Here we look at 7 films that contain tellurium. For each one the table gives electron affinity and minimum direct gap, calculated with RPBE using SIESTA. The crystal structures were relaxed beforehand with PBEsol, a different method from the one used for these values.

| crystal | crystal structure | film | electron affinity (eV) | minimum direct gap (eV) |
|---|---|---|---|---|
| ReMoTe2S2(110) | Imm2 | 10.0 Å | 4.25 | 0.36 |
| KAg2SbTe4(100) | I-42m | 7.3 Å | 3.50 | 0.47 |
| GeTe(11-20) | R3m | 12.5 Å | 3.71 | 0.63 |
| LiGaTe2(11-20) | R3m | 6.5 Å | 4.08 | 1.10 |
| CdHgTeSe(11-20) | R3m | 8.9 Å | 4.04 | 1.17 |
| Mg5TeS4(11-20) | R-3m | 7.5 Å | 3.16 | 1.25 |
| ZnCdHgTe3(100) | Imm2 | 4.5 Å | 2.99 | 2.07 |

- The minimum direct gap is largest for ZnCdHgTe3(100) (2.07 eV) and smallest for ReMoTe2S2(110) (0.36 eV).
- Sorting the rows by electron affinity reveals a pattern. Crystals whose electron affinity is larger tend to have a minimum direct gap that is smaller, though not in every case.
- The tendency does not hold everywhere. Take LiGaTe2(11-20) and KAg2SbTe4(100). The electron affinity of LiGaTe2(11-20) is 4.08 eV and that of KAg2SbTe4(100) is 3.50 eV, so LiGaTe2(11-20) has the larger electron affinity. Even so, the minimum direct gap of LiGaTe2(11-20) is larger than that of KAg2SbTe4(100), 1.10 eV compared with 0.47 eV.